Poisson's ratio, shear modulus, formation energy and longitudinal speed of sound for a set of crystals that contain nickel

The following table contains calculated values of the Poisson's ratio, shear modulus, formation energy and longitudinal speed of sound for 9 crystals that contain nickel. The calculations were carried out in MACE 0.3.16 with MACE-MPA-0.

```
crystal,structure,Poisson's ratio,shear modulus (GPa),formation energy (eV/atom),longitudinal speed of sound (km/s)
NiTc3,Cu3Au type,0.3316,118,0.009,6.569
ZrHfCo3NiSi4,P2,0.2764,95,-0.785,6.389
Ni3RuSiGe3,Pm,0.3100,61,-0.355,5.306
Ni3IrSi2Ge2,Pm,0.3025,69,-0.441,5.302
Fe2CoNi,P3m1,0.3622,49,0.050,5.244
Fe3Ni5Pt4,Pmmm,0.3117,92,-0.185,5.035
NiCu6,C2/m,0.3338,52,0.003,4.844
In2NiCu,P2/m,0.2974,39,-0.100,4.118
InNiCuAg,P4/mmm,0.3764,29,0.034,3.927
```

The highest formation energy in the table is found for Fe2CoNi (0.050 eV/atom), the lowest for ZrHfCo3NiSi4 (-0.785 eV/atom). For most entries, a higher formation energy is accompanied by a higher Poisson's ratio. This does not hold for In2NiCu and Ni3RuSiGe3. The formation energy of In2NiCu is higher (-0.100 eV/atom against -0.355 eV/atom), but its Poisson's ratio is lower (0.2974 against 0.3100).